# The minimum direct gaps of crystals that contain tin

We calculate the minimum direct gaps of 11 crystals that contain tin with GLLB-SC, using GPAW, and collect the values in the table below. For the structures, we rely on a prior relaxation with PBE+D3(BJ). We take the mean atomic mass directly from the formula rather than from the calculations.

<table>
<tr><th>crystal</th><th>structure</th><th>mean atomic mass (u)</th><th>minimum direct gap (eV)</th></tr>
<tr><td>TiSnF8</td><td>Cmmm</td><td>32</td><td>6.6</td></tr>
<tr><td>CaSnF4</td><td>P4/nmm</td><td>39</td><td>5.8</td></tr>
<tr><td>BaSnF4</td><td>P4/nmm</td><td>55</td><td>5.8</td></tr>
<tr><td>ZrSn2S6</td><td>P-3m1</td><td>58</td><td>2.4</td></tr>
<tr><td>ZrHfSnS6</td><td>P3m1</td><td>65</td><td>2.5</td></tr>
<tr><td>SnO</td><td>Pmn2_1</td><td>67</td><td>3.0</td></tr>
<tr><td>HfSn3SeS7</td><td>P3m1</td><td>70</td><td>2.0</td></tr>
<tr><td>Pt2Sn2SeS7</td><td>P3m1</td><td>78</td><td>1.7</td></tr>
<tr><td>Pt2SnS6</td><td>P-3m1</td><td>78</td><td>1.4</td></tr>
<tr><td>PtSnSeS3</td><td>P3m1</td><td>81</td><td>1.7</td></tr>
<tr><td>SnSe2</td><td>CdI2 type</td><td>92</td><td>1.4</td></tr>
</table>

The minimum direct gap and the mean atomic mass largely run against each other: a larger minimum direct gap usually comes with a lower mean atomic mass. An exception is SnO: its minimum direct gap of 3.0 eV is larger than that of ZrSn2S6 (2.4 eV), while its mean atomic mass of 67 u is higher than that of ZrSn2S6 (58 u). For the crystals that contain fluorine, 3 in number, the mean minimum direct gap is 6.1 eV, while the remaining crystals average 2.0 eV.

Calculations of this kind do not show whether all of these crystals can be made, and some of them exist only on paper.